Mean nearest-neighbour distance and formation energy across crystals that contain sulfur

This table holds calculated values of the mean nearest-neighbour distance and formation energy for 11 crystals that contain sulfur. The calculations were done in SevenNet at the SevenNet-l3i5 level. The mean atomic mass is simply worked out from the formula, so it is not a result of the calculations.

```json
[
  {"crystal": "HgSO4", "structure": "Pmn2_1", "mean nearest-neighbour distance (Å)": 1.625, "mean atomic mass (u)": 49.44, "formation energy (eV/atom)": -1.01},
  {"crystal": "Hf4Te3SO20", "structure": "Pm", "mean nearest-neighbour distance (Å)": 1.796, "mean atomic mass (u)": 51.74, "formation energy (eV/atom)": -1.98},
  {"crystal": "Zn5Hg2SeS6", "structure": "R3m", "mean nearest-neighbour distance (Å)": 2.402, "mean atomic mass (u)": 71.39, "formation energy (eV/atom)": -0.58},
  {"crystal": "Zn7HgSe4S4", "structure": "Pm", "mean nearest-neighbour distance (Å)": 2.410, "mean atomic mass (u)": 68.90, "formation energy (eV/atom)": -0.67},
  {"crystal": "PbS2", "structure": "I4/mcm", "mean nearest-neighbour distance (Å)": 2.429, "mean atomic mass (u)": 90.44, "formation energy (eV/atom)": -0.30},
  {"crystal": "NaLiS2", "structure": "P6_3/mmc", "mean nearest-neighbour distance (Å)": 2.495, "mean atomic mass (u)": 23.51, "formation energy (eV/atom)": -0.82},
  {"crystal": "Mg3Cd3SeS5", "structure": "P3m1", "mean nearest-neighbour distance (Å)": 2.521, "mean atomic mass (u)": 54.12, "formation energy (eV/atom)": -1.00},
  {"crystal": "La2ZrS2N2", "structure": "P-6m2", "mean nearest-neighbour distance (Å)": 2.522, "mean atomic mass (u)": 65.88, "formation energy (eV/atom)": -1.43},
  {"crystal": "K2NbAgS4", "structure": "Fddd", "mean nearest-neighbour distance (Å)": 2.612, "mean atomic mass (u)": 50.90, "formation energy (eV/atom)": -1.02},
  {"crystal": "Cd6Se5S", "structure": "P2/m", "mean nearest-neighbour distance (Å)": 2.823, "mean atomic mass (u)": 91.78, "formation energy (eV/atom)": -0.48},
  {"crystal": "Sn4PbS5", "structure": "I4/mmm", "mean nearest-neighbour distance (Å)": 2.889, "mean atomic mass (u)": 84.23, "formation energy (eV/atom)": -0.43}
]
```

There is a general tendency for the formation energy to be higher in crystals whose mean atomic mass is higher. An exception appears with La2ZrS2N2 and NaLiS2. The formation energy of La2ZrS2N2 is lower (-1.43 eV/atom, against -0.82 eV/atom for NaLiS2), even though La2ZrS2N2 has the higher mean atomic mass (65.88 u, against 23.51 u). Among these crystals, PbS2 has the highest formation energy, at -0.30 eV/atom, and Hf4Te3SO20 the lowest formation energy, at -1.98 eV/atom.